The table below lists the mean nearest-neighbour distance, shear modulus and bulk modulus of 6 crystals with the rock-salt structure, all calculated with PBE+rVV10L in VASP 6.6.1.

| crystal | mean nearest-neighbour distance (Å) | shear modulus (GPa) | bulk modulus (GPa) |
|---|---|---|---|
| SnSb | 3.077 | 26 | 55.47 |
| InAs | 2.861 | 26 | 65.50 |
| SnC | 2.391 | 102 | 140.32 |
| ScN | 2.253 | 160 | 204.21 |
| AlN | 2.032 | 219 | 254.94 |
| TiN | 2.120 | 190 | 286.91 |

At one end of the range sits SnSb, whose mean nearest-neighbour distance is 3.077 Å, and at the other end sits AlN, with 2.032 Å. The shear modulus and the mean nearest-neighbour distance broadly move in opposite directions: a higher shear modulus usually comes with a smaller mean nearest-neighbour distance.